The table below lists 9 crystals of space group R3m together with their Poisson's ratio, elastic constant C33 and minimum direct gap, all of which were calculated with GFN1-xTB in tblite.

```
crystal	Poisson's ratio	C33 (GPa)	minimum direct gap (eV)
AlB4N5	0.2088	652.4	1.1
GaB4N5	0.2021	625.8	0.8
TiSi8SnC10	0.2634	382.5	0.7
HfSi4GeN8	0.2190	373.9	1.8
AlB4As4N	0.2122	329.2	1.1
Si7Ge3	0.2747	151.5	0.9
WSeS	0.2023	82.2	2.1
WS2	0.2427	75.7	2.2
BN	0.2402	10.4	4.0
```

The elastic constant C33 ranges from 10.4 GPa for BN up to 652.4 GPa for AlB4N5, so these two crystals mark the lowest and the highest elastic constant C33 in the table. The table suggests that the elastic constant C33 runs against the minimum direct gap, so that a larger minimum direct gap generally goes along with a lower elastic constant C33. A counterexample is provided by AlB4N5, whose minimum direct gap of 1.1 eV is larger than the 0.7 eV of TiSi8SnC10, while its elastic constant C33 (652.4 GPa) is nevertheless higher than the 382.5 GPa of TiSi8SnC10. If we separate out the 5 crystals that contain nitrogen, their mean elastic constant C33 is 398.3 GPa, while the others average 173.0 GPa.